Table of density and volume per atom: crystals of two elements

For 16 crystals of two elements, the density and volume per atom given here were computed at the revPBE+D3 level using GPAW 26.7.0. The mean atomic mass column follows from the formula of each crystal and is included for reference.

```
crystal	structure	density (g/cm³)	volume per atom (Å³)	mean atomic mass (u)
SiO2	R32	2.04	16.3	20.03
SiC	P6_3mc	3.18	10.5	20.05
GaP	wurtzite	3.99	20.9	50.35
SnO2	P4_2/mnm	6.74	12.4	50.24
BN	P6_3/mmc	2.37	8.7	12.41
TiSe2	CdI2 type	5.20	21.9	68.60
SiC	wurtzite	3.17	10.5	20.05
GaN	wurtzite	5.82	11.9	41.87
TiO2	P4_2/mnm	4.16	10.6	26.62
SnSe2	CdI2 type	5.69	26.9	92.22
GeSe	Pnma	5.11	24.6	75.80
TaS2	CdI2 type	7.10	19.1	81.69
ScF3	ReO3 type	2.54	16.6	25.49
GaAs	wurtzite	5.11	23.5	72.32
TaSe2	P6_3/mmc	8.55	21.9	112.96
SnS2	CdI2 type	4.37	23.1	60.94
```

The volumes per atom and mean atomic masses broadly follow each other: where the volume per atom is larger, the mean atomic mass is mostly higher too. SnS2 and TaS2 run counter to this tendency. SnS2 has the larger volume per atom of the two, 23.1 Å³ against 19.1 Å³, but a lower mean atomic mass, 60.94 u against 81.69 u.